# Films that contain zinc compared by ionisation energy, electron affinity and minimum direct gap

Calculated with PW91 in GPAW 26.7.0, the ionisation energy, electron affinity and minimum direct gap of 10 films that contain zinc are collected in the table below. All geometries come from an earlier relaxation with PBEsol.

| crystal | crystal structure | film | ionisation energy (eV) | electron affinity (eV) | minimum direct gap (eV) |
|---|---|---|---|---|---|
| ZnCdHgSe3(11-20) | P3m1 | 10.5 Å | 5.556 | 4.53 | 1.02 |
| ZnO(10-10) | wurtzite | 8.4 Å | 5.942 | 4.86 | 1.08 |
| ZnHgSe2(11-20) | P3m1 | 8.3 Å | 5.667 | 4.38 | 1.29 |
| ZnHgSeS(11-20) | R3m | 6.1 Å | 5.692 | 4.33 | 1.36 |
| Zn6Te5Se(100) | C2 | 19.1 Å | 5.189 | 3.67 | 1.52 |
| MgZnNF(11-20) | P-6m2 | 5.3 Å | 4.599 | 3.26 | 1.54 |
| ZnP2(001) | P4_12_12 | 18.4 Å | 5.010 | 3.60 | 1.74 |
| Zn2TeSe(11-20) | P3m1 | 8.3 Å | 5.528 | 3.50 | 2.03 |
| Zn2SeS(11-20) | R3m | 5.8 Å | 5.850 | 3.65 | 2.22 |
| ZnCd2Te3(11-20) | P3m1 | 4.5 Å | 5.331 | 2.99 | 2.34 |

The largest minimum direct gap in the table belongs to ZnCd2Te3(11-20) (2.34 eV), the smallest to ZnCdHgSe3(11-20) (1.02 eV). By and large, minimum direct gap decreases as electron affinity increases across these crystals. Against the tendency, Zn2SeS(11-20) shows a larger electron affinity than MgZnNF(11-20) (3.65 eV vs. 3.26 eV), while its minimum direct gap is larger (2.22 eV vs. 1.54 eV). Averaged over the 3 crystals that contain mercury, the minimum direct gap is 1.22 eV, against 1.78 eV for the rest.